Computed density of states near the Fermi level, Fermi velocity and lattice parameter a for crystals of space group F-43m that contain gold

The table below lists the density of states near the Fermi level, Fermi velocity and lattice parameter a of 12 crystals of space group F-43m that contain gold, as calculated with PBE in CP2K 2026.2.

```
crystal	DOS within 0.2 eV of the Fermi level (states/eV per atom)	mean Fermi velocity (×10⁵ m/s)	a (Å)
Mg2AuGe	0.5	8.118	6.74
AlCu2Au	0.3	12.082	6.10
AgAu2Sn	0.3	9.411	6.82
InAuPdSn	0.5	7.547	6.94
InAuPdBi	0.9	5.097	7.08
LiGaAuPt	0.3	9.805	6.30
Li2AuGe	0.3	9.603	6.24
Li2AuSn	0.3	10.480	6.56
Li2GaAu	0.3	10.379	6.24
CuAuPtSn	0.4	8.236	6.51
InAuPdSb	0.8	4.953	6.97
InCu2Au	0.3	12.444	6.38
```

The lattice parameter a tends to decrease as the Fermi velocity increases. Crystals whose Fermi velocity is higher mostly show a smaller lattice parameter a. The tendency is not followed by Li2AuSn and Li2AuGe. Here Li2AuSn has the higher Fermi velocity, 10.480 ×10⁵ m/s compared with 9.603 ×10⁵ m/s, while its lattice parameter a of 6.56 Å is larger than the value of 6.24 Å for Li2AuGe. A further exception concerns InCu2Au and Li2GaAu: InCu2Au has the higher Fermi velocity (12.444 ×10⁵ m/s against 10.379 ×10⁵ m/s), yet its lattice parameter a (6.38 Å) is larger than that of Li2GaAu (6.24 Å). At 7.08 Å, the lattice parameter a of InAuPdBi is the largest in this set. That of AlCu2Au, at 6.10 Å, is the smallest. For the 3 crystals in the table that contain palladium, the mean lattice parameter a amounts to 7.00 Å. The remaining crystals average 6.43 Å.